The effective hole mass and minimum direct gap of 17 crystals of space group Cm were obtained from LDA calculations performed with SIESTA 5.4.2 and are collected in the table. The crystal structures had been relaxed beforehand with PBE+D3(BJ).

\begin{tabular}{lrr}
\hline
crystal & hole mass (mₑ) & minimum direct gap (eV) \\
\hline
In4TeSeS2 & 0.130 & 0.34 \\
Ga2In2Se3S & 0.145 & 0.42 \\
ScSb3Te3Se3 & 0.186 & 0.57 \\
Sc2BiSbTe2Se4 & 0.212 & 0.45 \\
Ga6TeSe3S2 & 0.229 & 0.73 \\
Hf2SeS3 & 0.370 & 0.59 \\
WMoO4 & 0.455 & 1.31 \\
ZrHfSeS3 & 0.537 & 0.51 \\
WMoS4 & 0.648 & 1.60 \\
Mo3SeS5 & 0.706 & 1.31 \\
WMoSeS3 & 0.716 & 1.36 \\
W4Se5S3 & 0.735 & 1.33 \\
WMo2Se3S3 & 0.742 & 1.32 \\
W2MoSe3S3 & 0.750 & 1.49 \\
Mo3TeSe4S & 0.921 & 1.18 \\
Mo4TeSe4S3 & 0.982 & 1.16 \\
WTeS & 1.018 & 1.36 \\
\hline
\end{tabular}

The extremes of the minimum direct gap are given by WMoS4 with 1.60 eV at the upper end and by In4TeSeS2 with 0.34 eV at the lower end. Crystals with a larger effective hole mass tend to have a larger minimum direct gap as well.

Not every pair fits. For Mo4TeSe4S3 the effective hole mass is 0.982 mₑ and the minimum direct gap is 1.16 eV. For WMoS4 they are 0.648 mₑ and 1.60 eV. The minimum direct gap of Mo4TeSe4S3 is smaller, although its effective hole mass is larger. A mean minimum direct gap of 1.40 eV is obtained for the 7 crystals that contain tungsten, compared with 0.73 eV for the rest.